Elastic constant C11, volume per atom and maximum zone-centre phonon frequency without LO shift for crystals that contain hafnium

Listed here are 13 crystals that contain hafnium with their elastic constant C11, volume per atom and maximum zone-centre phonon frequency without LO shift. All values were calculated with PET-OMat-S+D3(BJ) in UPET.

```
crystal,C11 (GPa),volume per atom (Å³),"max. phonon at Γ, no LO shift (cm⁻¹)"
HfGe5N8 (R-3m),437.68,10.648,829
HfNiSi (half-Heusler),306.94,15.552,318
BaHfFe2O6 (R3),255.77,12.603,659
Hf3Si3N8 (R3),238.16,11.562,913
Hf2AgIrSn2 (R3m),198.13,21.430,185
Hf3Si3N8 (P-6),186.41,13.397,958
ZrHfSnS6 (P3m1),137.47,21.980,361
HfTiS4 (P-3m1),130.61,19.953,356
HfSeS (P-3m1),126.08,22.885,321
HfSn2S6 (R-3),122.55,22.363,326
HfSnSe3S (P3m1),121.31,24.161,320
HfGeSn3Se5S5 (P3m1),114.92,23.213,342
Zr3HfSe8 (P-3m1),114.42,24.352,255
```

- For maximum zone-centre phonon frequency without LO shift, the extremes are Hf3Si3N8 (P-6) with 958 cm⁻¹ and Hf2AgIrSn2 with 185 cm⁻¹.
- Where the maximum zone-centre phonon frequency without LO shift is higher, the volume per atom is in most cases smaller.
- One case against the tendency: HfGeSn3Se5S5, with a higher maximum zone-centre phonon frequency without LO shift than HfNiSi (342 cm⁻¹ against 318 cm⁻¹), has a volume per atom of 23.213 Å³, which is larger than the 15.552 Å³ of HfNiSi.
- An exception of the same kind is HfSeS compared with Hf2AgIrSn2. Here HfSeS has the higher maximum zone-centre phonon frequency without LO shift (321 cm⁻¹ against 185 cm⁻¹ for Hf2AgIrSn2), and its volume per atom is nevertheless larger (22.885 Å³ against 21.430 Å³).
- For HfNiSi and HfSeS, the maximum zone-centre phonon frequency without LO shift is nearly identical (318 cm⁻¹, 321 cm⁻¹), while the volume per atom is 15.552 Å³ and 22.885 Å³ respectively.